### Crystals of three elements and their calculated density, effective hole mass and mean nearest-neighbour distance

For 7 crystals of three elements, the table gives the density, effective hole mass and mean nearest-neighbour distance as obtained from r2SCAN calculations carried out with VASP 6.6.1. The mean atomic mass is simply obtained from the formula, whereas the other values come from the calculations.

| crystal | structure | mean atomic mass (u) | density (g/cm³) | hole mass (mₑ) | mean nearest-neighbour distance (Å) |
|---|---|---|---|---|---|
| LiAlSn | half-Heusler | 51 | 3.86 | 0.117 | 2.77 |
| Mg4Te3Se | I-42m | 70 | 3.66 | 0.502 | 2.67 |
| Al3BN4 | Cm | 18 | 3.33 | 0.815 | 1.72 |
| Mg5ZnO6 | Cmmm | 24 | 4.20 | 0.837 | 2.09 |
| Li7TaO6 | R3 | 23 | 4.23 | 1.203 | 1.91 |
| TiSiO4 | C2/m | 23 | 3.88 | 1.927 | 1.81 |
| LuTaO4 | Cmmm | 70 | 9.19 | 2.181 | 2.01 |

If the crystals are compared in pairs, the one with the larger effective hole mass mostly has the higher density too. Al3BN4 and LiAlSn show that the rule can fail. The effective hole mass is larger for Al3BN4 (0.815 mₑ) than for LiAlSn (0.117 mₑ), whereas the density is lower for Al3BN4 (3.33 g/cm³) than for LiAlSn (3.86 g/cm³). The highest density in the table belongs to LuTaO4 (9.19 g/cm³), the lowest to Al3BN4 (3.33 g/cm³). Taking the 4 crystals that contain oxygen as one group and the rest as another, the mean density comes to 5.38 g/cm³ and 3.62 g/cm³.